Sheets that contain copper: mean nearest-neighbour distance and layer spacing

Here are 8 sheets that contain copper, each with its mean nearest-neighbour distance and layer spacing. The numbers come from calculations with rev-vdW-DF2, run in VASP 6.6.1.

```
crystal      form  mean nearest-neighbour distance (Å)  layer spacing (Å)
GaCuO2   2 layers                                 1.90             11.364
AlCuPBr  4 layers                                 2.37              6.803
AlCuSe2  2 layers                                 2.50              6.496
CuCl2    2 layers                                 2.29              5.722
CuSe     2 layers                                 2.44              5.455
CuSn3O4  2 layers                                 2.06              4.829
CuSnO2   4 layers                                 2.02              4.439
CuSnS2   5 layers                                 2.44              3.728
```

AlCuSe2 has the largest mean nearest-neighbour distance in the table. The smallest belongs to GaCuO2. For this set of crystals, the layer spacing does not track the mean nearest-neighbour distance.